Calculated formation energy, density and volume per atom of crystals of three elements

The table lists the formation energy, density and volume per atom of 6 crystals of three elements, calculated with r2SCAN+rVV10 in VASP.

| crystal | formation energy (eV/atom) | density (g/cm³) | volume per atom (Å³) |
|---|---|---|---|
| GaAgO2 (P4/mmm) | -0.9046 | 6.902 | 12.6 |
| LiCdAs (half-Heusler) | -0.5686 | 5.257 | 20.5 |
| W2MoSi6 (C222) | -0.3324 | 8.791 | 13.3 |
| TiCu4Ru (F-43m) | -0.0400 | 8.998 | 12.4 |
| GaBAs2 (Aem2) | 0.2557 | 4.313 | 22.2 |
| InB2As3 (Fmm2) | 0.3596 | 4.652 | 21.5 |

A higher density generally goes with a smaller volume per atom, although not in every case. A departure from this pattern appears for W2MoSi6 and GaAgO2. The density is higher for W2MoSi6 (8.791 g/cm³) than for GaAgO2 (6.902 g/cm³), yet the volume per atom is larger for W2MoSi6 (13.3 Å³) than for GaAgO2 (12.6 Å³). The comparison of W2MoSi6 and GaAgO2 shows that volume per atom alone does not set the density. W2MoSi6 has the larger volume per atom but the heavier atoms, at 70.24 u against 52.40 u. Since density is mean atomic mass over volume per atom, the difference in mass decides the outcome.